Calculated density and elastic constant C44 for crystals that contain tungsten

The table lists density and elastic constant C44 for 9 crystals that contain tungsten, calculated with EAM in LAMMPS.

\begin{tabular}{lrrr}
\hline
crystal & structure & density (g/cm³) & C44 (GPa) \\
\hline
TaW6 & I4/mmm & 18.930 & 148.5 \\
W6Mo & R-3 & 17.932 & 154.4 \\
TiTaW2 & P4/mmm & 14.841 & 121.2 \\
WMo8 & I4/mmm & 11.193 & 117.6 \\
TaW2 & I4/mmm & 18.470 & 132.8 \\
AlPtW6 & Pm-3 & 16.460 & 102.5 \\
TaAl5CuW & P4/mmm & 7.272 & 44.2 \\
TaNi6W & P-6m2 & 12.618 & 40.0 \\
TaNiWMo & F-43m & 14.089 & 103.5 \\
\hline
\end{tabular}

The highest elastic constant C44 belongs to W6Mo (154.4 GPa), the lowest elastic constant C44 to TaNi6W (40.0 GPa). On the whole, density follows elastic constant C44: the higher the elastic constant C44, the higher the density, with exceptions. One exception: the elastic constant C44 of WMo8 is higher than that of AlPtW6, 117.6 GPa against 102.5 GPa, yet its density, 11.193 g/cm³, is lower than 16.460 g/cm³.